## Calculated minimum direct gap, formation energy and volume per atom of crystals that contain rubidium

The minimum direct gap, formation energy and volume per atom of 6 crystals that contain rubidium were computed with r2SCAN+D3(BJ)-ATM. The unnamed code was used for all runs, and the table shows the results.

| crystal | structure | minimum direct gap (eV) | formation energy (eV/atom) | volume per atom (Å³) |
|---|---|---|---|---|
| RbSbF6 | R-3 | 6.32 | -2.8063 | 15.75 |
| RbBrO3 | R3m | 4.33 | -0.7677 | 17.60 |
| RbTaO3 | R3m | 3.48 | -2.8707 | 13.17 |
| RbTaO3 | Amm2 | 3.38 | -2.8707 | 13.17 |
| RbTaO3 | cubic perovskite | 3.00 | -2.8689 | 13.05 |
| RbKNb2O6 | R3m | 2.84 | -2.7679 | 13.24 |

The volume per atom and the formation energy tend to rise together. A larger volume per atom usually comes with a higher formation energy. RbTaO3 (R3m) and RbTaO3 (cubic perovskite) go against this. RbTaO3 (R3m) has a larger volume per atom (13.17 Å³ against 13.05 Å³), yet its formation energy is lower (-2.8707 eV/atom against -2.8689 eV/atom).